For 15 crystals of space group Fm-3m that contain oxygen, the lattice parameter a and density were calculated with SevenNet-l3i5 using SevenNet, and the results are gathered in the following table. The mean atomic mass requires no calculation, since it is fixed by the chemical formula alone.

| crystal | a (Å) | density (g/cm³) | mean atomic mass (u) |
|---|---|---|---|
| Gd2TiAlO6 | 7.63 | 7.3 | 48.53 |
| Sr2MnFeO6 | 7.83 | 5.3 | 38.20 |
| Sr2TaAlO6 | 7.86 | 6.5 | 47.92 |
| Sr2MgWO6 | 8.03 | 6.2 | 47.94 |
| Ca2ZrTiO6 | 8.05 | 4.0 | 31.52 |
| Sr2HfTiO6 | 8.08 | 6.3 | 49.76 |
| HfRuSn2O6 | 8.09 | 7.7 | 61.30 |
| Ba2NiWO6 | 8.20 | 7.4 | 61.32 |
| Ba2FeTeO6 | 8.30 | 6.4 | 55.41 |
| Ba2ScTaO6 | 8.32 | 6.9 | 59.66 |
| Ba2InSbO6 | 8.40 | 6.8 | 60.72 |
| SrIrPb2O6 | 8.53 | 8.4 | 79.02 |
| SrPb2TeO6 | 8.60 | 7.6 | 72.56 |
| Ba2LaNbO6 | 8.78 | 5.9 | 60.25 |
| SrHfPb2O6 | 8.81 | 7.5 | 77.65 |

Within this set, SrHfPb2O6 has the largest lattice parameter a, at 8.81 Å, whereas Gd2TiAlO6 has the smallest lattice parameter a, at 7.63 Å. There is a general tendency for the mean atomic mass to increase along with the lattice parameter a: a larger lattice parameter a usually goes together with a higher mean atomic mass. An exception can be seen in Ca2ZrTiO6 compared with Gd2TiAlO6, since Ca2ZrTiO6 has a larger lattice parameter a (8.05 Å as opposed to 7.63 Å) but a lower mean atomic mass (31.52 u as opposed to 48.53 u). Likewise, Ba2ScTaO6 has a larger lattice parameter a than HfRuSn2O6, with 8.32 Å as opposed to 8.09 Å, but its mean atomic mass is lower: 59.66 u for Ba2ScTaO6 and 61.30 u for HfRuSn2O6. Although the lattice parameter a of Ca2ZrTiO6 (8.05 Å) is almost identical to that of HfRuSn2O6 (8.09 Å), the two differ markedly in mean atomic mass, with 31.52 u against 61.30 u.

These results say nothing about whether each crystal can be made in practice, and some of the structures considered are purely hypothetical.